We calculated the elastic constant C13, volume per atom and formation energy of 10 crystals of space group P6_3/mmc that contain oxygen with SevenNet-l3i5, using SevenNet, and collected the results in the table below.

```
crystal    C13 (GPa)  volume per atom (Å³)  formation energy (eV/atom)
Cs3CuO          1.61                  39.5                      -0.354
HgBiO2         60.33                  20.3                      -0.633
LiBiO2         55.39                  17.5                      -1.336
GaBiO3        133.91                  13.9                      -1.445
ScZn2InO5      84.24                  13.0                      -2.007
ScZn4InO7      83.56                  12.9                      -1.827
Zn4AlInO7     102.04                  12.0                      -1.763
GaInCu2O5     121.80                  12.0                      -1.111
Mg4Ga2O7       83.22                  11.6                      -2.308
Zn2Al2O5      102.39                  10.6                      -2.236
```

Looking at the formation energy, Cs3CuO comes out on top with -0.354 eV/atom, and Mg4Ga2O7 comes last with -2.308 eV/atom. There is a tendency for a larger volume per atom to come with a higher formation energy, with some exceptions. For ScZn2InO5 against GaInCu2O5 it works the other way: the larger volume per atom belongs to ScZn2InO5 (13.0 Å³ against 12.0 Å³), but the formation energy of ScZn2InO5 is lower (-2.007 eV/atom against -1.111 eV/atom). If we take only the 4 crystals that contain zinc, the mean formation energy is -1.958 eV/atom. For the rest it is -1.198 eV/atom.